### Comparison of films with (10-11) faces by band gap, ionisation energy and electron affinity

The 8 films with (10-11) faces in the table were treated with PBEsol in GPAW, and their band gap, ionisation energy and electron affinity are given as calculated.

| crystal | crystal structure | film | band gap (eV) | ionisation energy (eV) | electron affinity (eV) |
|---|---|---|---|---|---|
| Ti2O3(10-11) | R-3c | 4.2 Å | 0.28 | 3.68 | 3.4 |
| Ge2Sn(10-11) | P-3m1 | 6.9 Å, H-capped | 0.33 | 4.55 | 4.2 |
| Ge(10-11) | P6_3/mmc | 7.6 Å, H-capped | 1.02 | 4.56 | 3.5 |
| Sn(10-11) | P6_3/mmc | 8.8 Å, H-capped | 0.67 | 4.63 | 4.0 |
| Si(10-11) | R-3 | 5.8 Å, H-capped | 1.13 | 4.69 | 3.6 |
| MgGeO3(10-11) | R-3 | 8.2 Å | 2.33 | 5.89 | 3.6 |
| Al2S3(10-11) | R-3c | 5.0 Å | 1.90 | 6.16 | 4.3 |
| TiO2(10-11) | P6_222 | 7.8 Å | 3.44 | 7.92 | 4.5 |

No crystal in the table exceeds TiO2(10-11) in band gap, at 3.44 eV, and none falls below Ti2O3(10-11), at 0.28 eV. Ordered by ionisation energy, the crystals fall roughly into the same order of band gap. Sn(10-11) is an exception: its ionisation energy is higher than that of Ge(10-11) (4.63 eV against 4.56 eV), yet its band gap is smaller (0.67 eV against 1.02 eV). Splitting the table into the 3 crystals that contain oxygen and the rest gives a mean band gap of 2.02 eV for the first group and 1.01 eV for the second.